Band gap and lattice parameter a of crystals with the spinel structure that contain oxygen

This table covers 9 crystals with the spinel structure that contain oxygen. Their band gap and lattice parameter a were calculated with PBEsol using Quantum ESPRESSO.

| crystal | band gap (eV) | a (Å) |
|---|---|---|
| AlNi2O4 | 0.0 | 8.059 |
| MgAl2O4 | 5.2 | 8.113 |
| Zn2SiO4 | 2.5 | 8.151 |
| Cr2NiO4 | 0.0 | 8.218 |
| MgGa2O4 | 3.3 | 8.363 |
| ZnRh2O4 | 0.8 | 8.502 |
| MgSc2O4 | 3.9 | 8.721 |
| CdRh2O4 | 0.7 | 8.774 |
| MgIn2O4 | 1.9 | 8.936 |

The band gap gives little guide to the lattice parameter a here. Between AlNi2O4, at 8.059 Å, and MgIn2O4, at 8.936 Å, lie all other lattice parameters a of the table.

As a rule, band gaps from PBEsol fall below the measured ones.